**Computed shear modulus, elastic constant C13 and minimum optical phonon frequency for crystals of four elements**

Here are 15 crystals of four elements, each with its shear modulus, elastic constant C13 and minimum optical phonon frequency as calculated with PET-OMat-S+D3(BJ) in UPET 0.3.1.

\begin{tabular}{lrrr}
\hline
crystal & shear modulus (GPa) & C13 (GPa) & min. optical phonon at Γ (cm⁻¹) \\
\hline
Sc2GaIn2N5 (R3m) & 98.13 & 96.9 & 74.9 \\
Y2ScAlN4 (R3m) & 112.86 & 87.2 & 117.2 \\
Cs5SrCaP3 (I-4m2) & 11.06 & 11.4 & 35.1 \\
GaTlTeSe (P-6m2) & 15.43 & 11.8 & 16.7 \\
Ga4SeC2S (I-4) & 64.36 & 74.6 & 103.4 \\
AlIn4Sb3As2 (R3m) & 20.96 & 28.3 & 22.7 \\
BaCa2AsP (P4mm) & 8.14 & 20.5 & 40.4 \\
Al2InSbAs2 (I-4m2) & 29.93 & 46.8 & 58.1 \\
LaNbN2Cl2 (R3m) & 14.53 & 21.4 & 104.1 \\
Ga2CdSiAs4 (I-42m) & 33.71 & 50.1 & 47.5 \\
ZnCd3SeS3 (R3m) & 19.09 & 42.2 & 47.0 \\
Mg2SiSnN4 (I-4) & 77.00 & 126.4 & 222.3 \\
In4AsP2N (R3m) & 28.23 & 41.5 & 33.3 \\
CsTlICl (P4mm) & 3.45 & 3.4 & 17.7 \\
ScAlIn2N4 (R3m) & 115.40 & 89.5 & 101.6 \\
\hline
\end{tabular}

Of all entries, Mg2SiSnN4 has the highest elastic constant C13 (126.4 GPa) and CsTlICl the lowest elastic constant C13 (3.4 GPa). Ordering the crystals by rising elastic constant C13 puts them roughly in order of rising shear modulus too. Mg2SiSnN4 and Y2ScAlN4 run the other way. The elastic constant C13 of Mg2SiSnN4, at 126.4 GPa, is higher than the 87.2 GPa of Y2ScAlN4, yet the shear modulus of Mg2SiSnN4 is lower, at 77.00 GPa against 112.86 GPa. The 3 crystals that contain scandium have a mean elastic constant C13 of 91.2 GPa, the rest one of 39.9 GPa.